## Calculated defect formation energy and density of states near the Fermi level across point defects in crystals that contain indium

Listed below are 12 point defects in crystals that contain indium, each with its defect formation energy and density of states near the Fermi level as calculated with PBEsol in GPAW 26.7.0.

```
crystal     crystal structure                                                              defect  defect formation energy (eV)  DOS within 0.4 eV of the Fermi level (states/eV per atom)
TiVIn3Cu3                P4mm                                         V vacancy, cell of 31 atoms                        −0.535                                                      0.661
InC                 rock salt                                         C vacancy, cell of 31 atoms                        −0.577                                                      0.483
Li4InAg2Bi                R3m  Li-on-Ag antisite (next to 1 Bi, 3 In and 10 Li), cell of 32 atoms                         0.054                                                      0.261
GaInSe2                P4/mmm                Se vacancy (next to 2 Ga and 4 In), cell of 31 atoms                         1.254                                                      0.330
Li2InNi                 F-43m                                        Ni vacancy, cell of 31 atoms                         0.514                                                      0.434
GaIn2Sb3                 P3m1                                   Cu interstitial, cell of 25 atoms                         1.213                                                      0.113
InAuSb2                  P3m1                                 Sb-on-In antisite, cell of 36 atoms                        −0.168                                                      0.498
Y3InP4                  Pm-3m                                  Y-on-In antisite, cell of 32 atoms                        −3.643                                                      0.168
Nb12Al3In                Pmmm                          Nb vacancy (site 4 of 5), cell of 31 atoms                         2.096                                                      1.128
Al3InPN3                   Cm                           N vacancy (site 2 of 3), cell of 23 atoms                         2.730                                                      0.148
LuInAu2               Heusler                                        Lu vacancy, cell of 31 atoms                         2.967                                                      0.396
In2Bi                   P-6m2                         In vacancy (11-fold site), cell of 26 atoms                         0.506                                                      0.486
```

At the top of the range in density of states near the Fermi level stands the Nb vacancy in Nb12Al3In with 1.128 states/eV per atom, while the Cu interstitial in GaIn2Sb3, with 0.113 states/eV per atom, sits at the bottom. No clear connection between the density of states near the Fermi level and the defect formation energy appears in these data.